For 12 crystals of space group Pm that contain molybdenum, the table gives the density of states near the Fermi level, lattice parameter b and density as calculated with PBE. The calculations were run in the unnamed plane-wave code.

```
crystal      DOS within 0.2 eV of the Fermi level (states/eV per atom)  b (Å)  density (g/cm³)
TaCo3Ir3Mo                                                       0.713   4.29             15.9
NbCo3Ir3Mo                                                       0.721   4.29             14.5
TiCo3Ir3Mo                                                       0.712   4.26             14.1
Co3Ru3WMo                                                        0.740   4.24             12.2
TaCo3Ru3Mo                                                       0.922   4.27             11.9
NbCo3Ru3Mo                                                       0.909   4.27             10.5
TiCo3Ru3Mo                                                       1.199   4.24             10.0
TiNb3Ru5Mo                                                       0.687   3.04              9.9
FeMoPbP                                                          0.535   3.20              9.7
FeMoBiP                                                          0.816   3.23              9.6
FeMoSbP                                                          0.764   3.31              8.0
Zr2Mo2Si3Ge                                                      0.761   3.16              6.5
```

TiCo3Ir3Mo and TiCo3Ru3Mo have nearly the same lattice parameter b (4.26 Å and 4.24 Å), but clearly different densities: 14.1 g/cm³ against 10.0 g/cm³. There is a general tendency for the lattice parameter b and the density to rise together, though not in every case.

FeMoSbP and TiNb3Ru5Mo go against this. The lattice parameter b of FeMoSbP is larger (3.31 Å against 3.04 Å), but its density is lower than that of TiNb3Ru5Mo (8.0 g/cm³ against 9.9 g/cm³). The 7 crystals that contain cobalt have a mean lattice parameter b of 4.27 Å, the others one of 3.19 Å.

As a rule, PBE overestimates volumes slightly compared with measurements, and the densities come out slightly too low as a result.